Here are 16 indium-doped crystals, each with its maximum atomic spin moment and substitution energy. None of these numbers is measured. They come from r2SCAN calculations that I ran in the unnamed plane-wave code.

| crystal | crystal structure | defect | max. spin moment of an atom (μB) | substitution energy (eV) |
|---|---|---|---|---|
| SrSnB2O6 | R-3 | In-doped, cell of 40 atoms | 0.06 | 2.39 |
| SiGe3O8 | C2 | In-doped, cell of 24 atoms | 0.29 | 3.57 |
| ScTaPb2O6 | Amm2 | In-doped, cell of 30 atoms | 0.14 | 1.06 |
| Ta2O5 | C2/c | In-doped, cell of 28 atoms | 0.75 | 9.10 |
| Sr2Ti3O8 | C2/m | In-doped, cell of 26 atoms | 0.47 | 7.10 |
| NaTi2BiO6 | R3 | In-doped, cell of 40 atoms | 0.17 | 6.67 |
| Ba2ZrTiO6 | Pmm2 | In-doped, cell of 40 atoms | 0.13 | 6.59 |
| CoSi | CsCl type | In-doped, cell of 32 atoms | 0.92 | 6.45 |
| Co | fcc | In-doped, cell of 27 atoms | 1.95 | 1.17 |
| LiNbO3 | R3c | In-doped, cell of 40 atoms | 0.52 | 4.35 |
| CdSnO3 | R-3 | In-doped, cell of 40 atoms | 0.10 | −0.18 |
| La2MgGeO6 | R-3 | In-doped, cell of 40 atoms | 0.07 | 3.56 |
| TiNiO3 | R-3 | In-doped, cell of 40 atoms | 1.60 | 0.02 |
| TiRuO4 | Cmmm | In-doped, cell of 24 atoms | 1.25 | 4.99 |
| MgMoO4 | C2/m | In-doped, cell of 24 atoms | 0.23 | 4.47 |
| MgZnSiO4 | Imma | In-doped, cell of 56 atoms | 0.06 | 4.50 |

In this table I find no clear connection between the maximum atomic spin moment and the substitution energy. Splitting the table in two, I get a mean maximum atomic spin moment of 0.12 μB for the 3 crystals that contain magnesium and of 0.64 μB for the rest.

The defects carry no charge, and their energies refer to atoms exchanged with the pure elements.